We used VASP with PBE to calculate the density and volume per atom of 10 crystals with the antifluorite structure. The table shows the values. Mean atomic masses are taken from the formulas, not from the calculations.

```
crystal  density (g/cm³)  mean atomic mass (u)  volume per atom (Å³)
Ba2Nb                4.6                122.52                 44.67
K2Ni                 1.9                 45.63                 40.02
Pb2As                8.4                163.11                 32.11
Sn2As                5.9                104.11                 29.49
Mg2Hf                4.5                 75.70                 27.87
Sc2Cd                4.2                 67.44                 26.71
Ge2As                5.4                 73.39                 22.75
Mo2Te                8.7                106.50                 20.27
Pt2F                14.6                136.39                 15.47
Co2Ir               11.5                103.36                 14.88
```

The largest volume per atom in the table is that of Ba2Nb, 44.67 Å³. The smallest is that of Co2Ir, 14.88 Å³. In general, a higher density goes with a smaller volume per atom, with some exceptions. An exception is Pb2As. Its density is higher than that of Sc2Cd (8.4 g/cm³ against 4.2 g/cm³), but its volume per atom is larger: 32.11 Å³ against 26.71 Å³. Pb2As has a larger volume per atom than Sc2Cd but is still denser. The reason is the mass of its atoms. Their mean mass is 163.11 u, compared with 67.44 u for Sc2Cd. Replacing one element by the next in its group raises the volume per atom each time: Ge2As 22.75 Å³, Sn2As 29.49 Å³, Pb2As 32.11 Å³.